For 8 crystals of space group P6/mmm, the densities were calculated in the unnamed code with PBE. The results are tabulated here. The mean atomic mass requires no calculation beyond the formula.

| crystal | density (g/cm³) | mean atomic mass (u) |
|---|---|---|
| K5Au | 1.6 | 65 |
| LaAl2Cl | 3.5 | 57 |
| ScAl3As4 | 3.6 | 53 |
| Al3BiO | 4.5 | 61 |
| Ta2Al3 | 5.9 | 89 |
| La5PdBr2 | 6.9 | 120 |
| Re2Sb | 14.9 | 165 |
| Re | 20.3 | 186 |

Range of the density: from 1.6 g/cm³ for K5Au to 20.3 g/cm³ for Re. In most cases, the mean atomic mass is higher where the density is higher. Compare ScAl3As4 and K5Au: density 3.6 g/cm³ against 1.6 g/cm³, mean atomic mass 53 u against 65 u. Despite the higher density, ScAl3As4 has the lower mean atomic mass. K5Au is the less dense of the two although its atoms are heavier. The reason is the volume per atom: 69.3 Å³ for K5Au against 24.7 Å³ for ScAl3As4. Of the listed crystals, 4 contain aluminium. Their mean density is 4.4 g/cm³, against 10.9 g/cm³ for the remainder.